For 8 point defects in crystals that contain oxygen, the table gives the substitution energy and gap between filled and empty levels as obtained from PBE+D3(BJ) calculations carried out with GPAW 26.7.0.

| crystal | crystal structure | defect | substitution energy (eV) | gap between filled and empty levels (eV) |
|---|---|---|---|---|
| Ti2CO2 | I-4m2 | P-doped, cell of 25 atoms | -1.43 | 0.00 |
| MgZnO2 | Pmma | In-doped, cell of 32 atoms | 1.35 | 0.00 |
| ZrSnO4 | P-3m1 | Cl-doped, cell of 24 atoms | 2.10 | 0.00 |
| WMoO4 | P-6m2 | Nb-doped, cell of 24 atoms | -1.24 | 0.00 |
| NiO2 | P-3m1 | Co-doped, −0.5% biaxial strain in the (0001) plane, cell of 27 atoms | -0.42 | 0.08 |
| HgO | Pnma | N-doped, cell of 32 atoms | 3.58 | 0.67 |
| VAsO5 | Pmn2_1 | P-doped, cell of 28 atoms | -2.74 | 1.47 |
| CdMoTeO6 | P-42_1m | Zn-doped, cell of 36 atoms | -0.37 | 3.00 |

The gap between filled and empty levels does not follow the substitution energy in any recognisable way here. Each defect is neutral, and its energy is given for atoms exchanged with the pure elements.